**Computed values: lattice parameter b, Poisson's ratio and lattice parameter c of crystals of space group P2/m that contain oxygen**

Below are the lattice parameter b, Poisson's ratio and lattice parameter c of 10 crystals of space group P2/m that contain oxygen. We calculated them with r2SCAN, using the unnamed code.

| crystal | b (Å) | Poisson's ratio | c (Å) |
|---|---|---|---|
| Si3GeO8 | 2.72 | 0.221 | 8.496 |
| TiSi3O8 | 2.73 | 0.230 | 8.649 |
| Si3SnO8 | 2.80 | 0.244 | 8.744 |
| ZrSi3O8 | 2.81 | 0.248 | 8.853 |
| SiGe3O8 | 2.82 | 0.244 | 8.721 |
| Mg3ZnO4 | 2.99 | 0.225 | 9.900 |
| SiGeSn2O8 | 3.00 | 0.277 | 9.074 |
| SiSn3O8 | 3.09 | 0.291 | 9.282 |
| Mg3HgO4 | 3.10 | 0.308 | 10.454 |
| ZrHf3O8 | 3.23 | 0.295 | 9.690 |

The Poisson's ratio ranges from 0.221 for Si3GeO8 to 0.308 for Mg3HgO4. Crystals with a higher Poisson's ratio tend to have a larger lattice parameter b as well. The rule is not strict. Si3SnO8 and Mg3ZnO4 break the pattern. With 0.244 against 0.225, Si3SnO8 has the higher Poisson's ratio. Its lattice parameter b of 2.80 Å is smaller than the 2.99 Å of Mg3ZnO4.